## Calculated band gap and ionisation energy of sheets that contain germanium

Listed here are 6 sheets that contain germanium with their band gap and ionisation energy, all calculated at the r2SCAN level using VASP. Before the calculations, the structures were relaxed using PBE+D3(BJ).

| crystal | form | band gap (eV) | ionisation energy (eV) |
|---|---|---|---|
| MgGeBr6 | 2 layers | 1.8 | 7.434 |
| GeSnS4 | single layer | 1.3 | 6.786 |
| GeSn2Se6 | 2 layers | 0.6 | 6.112 |
| GeS2 | 2 layers | 1.7 | 5.901 |
| CrGeTe3 | single layer | 0.5 | 5.020 |
| GePbAs2 | 2 layers | 0.3 | 4.880 |

Of these crystals, MgGeBr6 has the largest band gap, at 1.8 eV, whilst GePbAs2 has the smallest band gap, at 0.3 eV. Crystals with a higher ionisation energy tend to have a larger band gap as well. Compare GeSnS4 and GeS2: 6.786 eV against 5.901 eV for the ionisation energy, but 1.3 eV against 1.7 eV for the band gap, so the band gap of GeSnS4 is smaller despite its higher ionisation energy.